Calculations with Quantum ESPRESSO 7.5 at the LDA level furnish the maximum atomic spin moment and maximum gap near the Fermi level of the 9 point defects in crystals that contain aluminium collected in the following table. Before these calculations, the structures were relaxed using r2SCAN.

\begin{tabular}{lrrrr}
\hline
crystal & crystal structure & defect & max. spin moment of an atom (μB) & max. gap near the Fermi level (eV) \\
\hline
ScAlO3 & R32 & Al vacancy, cell of 39 atoms & 0.44 & 4.1 \\
Al2O3 & R3m & Al vacancy (5-fold site), cell of 34 atoms & 0.41 & 3.9 \\
Al2GaB3N6 & P31m & B vacancy, cell of 35 atoms & 0.24 & 3.7 \\
AlN & wurtzite & 4.17\% C & 0.33 & 3.5 \\
Na7Al3O8 & P-1 & Al vacancy (site 3 of 3), cell of 35 atoms & 0.68 & 2.5 \\
YAl3O6 & R3 & 16.7\% Ge & 0.15 & 2.4 \\
Al4CdO7 & C2/c & 12.5\% Hg & 0.17 & 2.1 \\
AlBN2 & R3m & N vacancy (next to 1 B), cell of 27 atoms & 0.13 & 2.0 \\
ScAlN2 & P4/mmm & Al vacancy, cell of 31 atoms & 0.08 & 0.5 \\
\hline
\end{tabular}

Of the crystals in the table, the Al vacancy in ScAlO3 has the largest maximum gap near the Fermi level, at 4.1 eV, and the Al vacancy in ScAlN2 the smallest, at 0.5 eV. Taken as a whole, the table shows the maximum atomic spin moment increasing with the maximum gap near the Fermi level, albeit not in every case. The tendency does not hold for the Al vacancy in Al2O3 and the Al vacancy in Na7Al3O8. Although the maximum gap near the Fermi level of the Al vacancy in Al2O3 is larger (3.9 eV as against 2.5 eV), its maximum atomic spin moment of 0.41 μB is smaller than the 0.68 μB of the Al vacancy in Na7Al3O8.